# Elastic constant C11, estimated Vickers hardness, maximum zone-centre phonon frequency without LO shift and Debye temperature of crystals that contain phosphorus

Below are elastic constant C11, estimated Vickers hardness, maximum zone-centre phonon frequency without LO shift and Debye temperature of 12 crystals that contain phosphorus. All values were calculated with PET-OMat-S using UPET.

```
crystal             C11 (GPa)  estimated Vickers hardness (GPa)  max. phonon at Γ, no LO shift (cm⁻¹)  elastic Debye temperature (K)
GaBP2 (P3m1)            183.4                             11.21                                 686.8                         585.04
AlGa2PN2 (I-4m2)        244.2                             10.58                                 589.6                         544.51
Al3Ga2As2P3 (R3m)       138.9                              6.68                                 440.0                         419.20
Al2Ga2InP5 (I-4m2)      140.5                              6.59                                 442.8                         416.81
Al3Ga2InP6 (P3m1)       135.3                              6.52                                 450.1                         427.71
Al5As3P2 (I-4m2)        137.2                              6.33                                 444.4                         430.01
Al5As4P (R3m)           132.0                              6.18                                 430.3                         405.70
Ga7As5P2 (R3m)          124.3                              6.11                                 349.1                         337.84
AlB2Sb2P (I-4m2)        126.6                              6.08                                 595.1                         364.67
In3BP4 (P-43m)          111.3                              5.96                                 536.1                         349.34
InP (zinc blende)        84.8                              4.64                                 283.8                         288.49
Al4InP4N (R3m)          112.0                              4.53                                 678.8                         388.60
```

The elastic constant C11 ranges from 84.8 GPa for InP to 244.2 GPa for AlGa2PN2. Where the estimated Vickers hardness is higher, the elastic constant C11 is usually higher too. GaBP2 and AlGa2PN2 go against this: GaBP2 has the higher estimated Vickers hardness (11.21 GPa against 10.58 GPa), yet its elastic constant C11 is lower, 183.4 GPa against 244.2 GPa. Mean elastic constant C11: 161.1 GPa for the 6 entries that contain gallium, 117.3 GPa for the rest.